Table of band gaps for crystals of space group P3m1 that contain nitrogen

For 10 crystals of space group P3m1 that contain nitrogen, the table gives the band gaps as calculated with AM05 in VASP. We relax the crystal structures with PBE before these calculations. The mean atomic mass is not a calculated result. It follows from the formula.

| crystal | mean atomic mass (u) | band gap (eV) |
|---|---|---|
| Ta4NbVC2N4 | 78.97 | 0.000 |
| Ta2VCN2 | 75.48 | 0.000 |
| ZrHfCrN3 | 60.62 | 0.000 |
| WMo7N8 | 60.47 | 0.000 |
| ZrNbCrN3 | 46.36 | 0.000 |
| YAl2InN4 | 39.21 | 1.442 |
| ScGaN2 | 35.67 | 2.094 |
| GaAlN2 | 31.18 | 2.718 |
| YScAl2N4 | 30.48 | 2.124 |
| ScAlN2 | 24.99 | 3.168 |

In most cases, a larger band gap goes together with a lower mean atomic mass. The tendency does not hold for GaAlN2 and YScAl2N4. With 2.718 eV against 2.124 eV, GaAlN2 has the larger band gap, yet its mean atomic mass (31.18 u) is higher than that of YScAl2N4 (30.48 u). For the 4 crystals that contain aluminium, the mean band gap is 2.363 eV. For all others it is 0.349 eV.